**Crystals that contain copper: mean nearest-neighbour distances**

The table lists the mean nearest-neighbour distances of 12 crystals that contain copper, calculated with PBE in SIESTA 5.4.2. No calculation lies behind the mean atomic mass. The formula fixes it.

```
crystal             mean nearest-neighbour distance (Å)  mean atomic mass (u)
ScGaCu2O4 (P-3m1)                                 1.918                 38.22
Na3Cu5O4 (Cm)                                     1.976                 37.56
MgCu4S5 (R3m)                                     2.292                 43.88
MgCu2SnS4 (I-4)                                   2.365                 49.79
MgCuSe2 (P3m1)                                    2.489                 61.45
Al2NiCu (P4/mmm)                                  2.520                 44.05
NiCu2 (I4/mmm)                                    2.521                 61.93
Ni2Cu3Ag (Amm2)                                   2.534                 69.32
Al3InNi2Cu2 (I4mm)                                2.537                 55.03
Cu3Ru (Fm-3m)                                     2.545                 72.93
YAl6Cu6 (Immm)                                    2.606                 48.62
InCu2Au2Bi (I4mm)                                 2.737                140.81
```

Of all entries, InCu2Au2Bi has the largest mean nearest-neighbour distance, at 2.737 Å, and ScGaCu2O4 the smallest, at 1.918 Å. Where the mean nearest-neighbour distance is larger, the mean atomic mass is mostly higher too. YAl6Cu6 goes against this: its mean nearest-neighbour distance is larger than that of NiCu2 (2.606 Å against 2.521 Å), yet its mean atomic mass is lower (48.62 u against 61.93 u).